The Poisson's ratio, shear modulus and elastic constant C11 of 11 crystals of space group P6_3/mmc that contain oxygen are listed in the table below. All values were calculated at the SevenNet-l3i5 level with SevenNet.

```
crystal,Poisson's ratio,shear modulus (GPa),C11 (GPa)
YGaO3,0.3210,66.1,227
Mg2GaInO5,0.3314,50.7,201
Mg4Ga2O7,0.3423,47.8,201
ScZn2InO5,0.3429,48.4,214
ScZn4InO7,0.3449,46.9,209
Zn2AlInO5,0.3475,52.5,220
Zn4AlInO7,0.3485,49.3,211
GaBiO3,0.3633,44.8,184
GaInCd2O5,0.3949,29.4,164
GaInCu2O5,0.4033,29.2,176
Ga2Cd4O7,0.4506,12.4,123
```

Crystals with a higher elastic constant C11 tend to have a higher shear modulus as well. An exception is found for ScZn2InO5 and Mg2GaInO5. The elastic constant C11 of ScZn2InO5 is higher (214 GPa against 201 GPa), yet its shear modulus is lower (48.4 GPa against 50.7 GPa). The mean elastic constant C11 amounts to 214 GPa for the 4 crystals that contain zinc and to 182 GPa for the others.